Crystals of two elements: refractive index and density

This table covers 6 crystals of two elements. It shows the refractive index and density of each. The values were computed with SOGGA, using VASP.

| crystal | structure | long-wavelength refractive index | density (g/cm³) |
|---|---|---|---|
| Al2O3 | R-3c | 1.81 | 3.967 |
| SiO2 | rutile | 1.87 | 4.245 |
| Y2O3 | R-3c | 2.06 | 5.286 |
| GeO2 | rutile | 2.09 | 6.183 |
| HfO2 | rutile | 2.18 | 9.483 |
| TeO3 | R-3c | 2.29 | 6.285 |

The refractive index mostly grows with the density. A few crystals may break this pattern. An exception: HfO2 has a density of 9.483 g/cm³, above the 6.285 g/cm³ of TeO3. Its refractive index, 2.18, is lower than the 2.29 of TeO3.